Computed values of Young's modulus, minimum direct gap, bulk modulus and transverse speed of sound for crystals of two elements

Listed here are 15 crystals of two elements together with their Young's modulus, minimum direct gap, bulk modulus and transverse speed of sound, each calculated with PBEsol in CP2K 2026.2.

```
crystal    structure  Young's modulus (GPa)  minimum direct gap (eV)  bulk modulus (GPa)  transverse speed of sound (km/s)
BaCl2       fluorite                     34                    5.479               31.98                             1.908
CaCl2       fluorite                     38                    4.877               42.29                             2.390
AlN        NiAs type                    436                    4.819              238.74                             6.776
KN3             R-3m                     13                    4.518               17.24                             1.676
Y2O3           P-3m1                    141                    4.500              153.64                             3.053
Lu2O3          P-3m1                    132                    3.775              164.07                             2.143
SiC2            P3m1                    485                    3.028              248.62                             7.985
SiC3           P-4m2                    610                    1.967              282.28                             8.980
Ge3N4          I-43d                    244                    1.540              167.65                             4.172
Si5Ge           P3m1                    145                    1.319               86.93                             4.576
SiGe2           P3m1                    126                    0.559               71.68                             3.493
CdTe     zinc blende                     40                    0.520               42.44                             1.606
GeS              R3m                     89                    0.423               50.95                             2.910
Si7Sn          P-4m2                    130                    0.246               81.83                             4.197
GaP             Pa-3                    143                    0.213               80.68                             3.633
```

A higher Young's modulus generally goes together with a higher transverse speed of sound in this table. The tendency does not hold for Y2O3 and Si7Sn. Although the Young's modulus of Y2O3 is higher (141 GPa, compared with 130 GPa), its transverse speed of sound of 3.053 km/s is lower than the 4.197 km/s of Si7Sn. For the 5 entries that contain silicon, the transverse speed of sound averages 5.846 km/s. The remaining entries average 3.027 km/s. Of the crystals in the table, SiC3 has the highest transverse speed of sound (8.980 km/s) and CdTe the lowest (1.606 km/s).